## Band gaps for crystals that contain selenium

This table gives the band gaps of 11 crystals that contain selenium. The values come from revPBE+D3(BJ) calculations run in Quantum ESPRESSO 7.5. Atomic positions and cells were relaxed beforehand with PBEsol. Unlike the other columns, the mean atomic mass is fixed by the formula. The revPBE+D3(BJ) band gaps tend to be smaller than measured band gaps.

| crystal | structure | band gap (eV) | mean atomic mass (u) |
|---|---|---|---|
| Na2Li2SeO | R-3m | 1.400 | 25.81 |
| NaHSe | Pbcm | 2.485 | 34.32 |
| Li3InSe2 | Cmme | 0.000 | 48.93 |
| Zn2SeS | Cm | 1.832 | 60.45 |
| Zn3Cd2SeS4 | R3m | 0.970 | 62.82 |
| Cd4Hg2SeS5 | P3m1 | 0.348 | 90.84 |
| Mg2Cd4Te3Se3 | P3m1 | 0.617 | 93.16 |
| ZnPbSeS | R3m | 0.000 | 95.90 |
| CdPbSeS | R3m | 0.632 | 107.66 |
| Hg2SeS | Cm | 0.000 | 128.05 |
| Hg4Se3S | P-43m | 0.000 | 133.92 |

Among the crystals, 3 contain mercury. Their mean band gap is 0.116 eV, against 0.992 eV for the rest. The band gap and the mean atomic mass tend to move in opposite directions. Where the band gap is larger, the mean atomic mass is mostly lower. Against the trend, the mean atomic mass of CdPbSeS is higher than that of Li3InSe2, at 107.66 u against 48.93 u. This holds although the band gap of CdPbSeS is larger, at 0.632 eV against 0.000 eV.